## Crystals of three elements: density of states near the Fermi level and mean nearest-neighbour distance

Using SIESTA, the density of states near the Fermi level and mean nearest-neighbour distance were calculated at the PBEsol level for 9 crystals of three elements, and the values are summarised in the following table.

| crystal | DOS within 0.2 eV of the Fermi level (states/eV per atom) | mean nearest-neighbour distance (Å) |
|---|---|---|
| VNiPt (C2/c) | 0.78 | 2.581 |
| ZnFe2Ni (P4/mmm) | 0.63 | 2.481 |
| TaVTe4 (P2/m) | 0.57 | 2.726 |
| TaWMo (Fmm2) | 0.47 | 2.719 |
| HfWC2 (R-3m) | 0.28 | 2.214 |
| La2CuO4 (I4/mmm) | 0.26 | 2.203 |
| CuAg2Sn (Heusler) | 0.21 | 2.813 |
| La2PN (P4/nmm) | 0.17 | 2.519 |
| CaAl2Si2 (P-3m1) | 0.14 | 2.604 |

The data show no consistent trend linking the mean nearest-neighbour distance to the density of states near the Fermi level. Values of the density of states near the Fermi level range from 0.14 states/eV per atom for CaAl2Si2 to 0.78 states/eV per atom for VNiPt.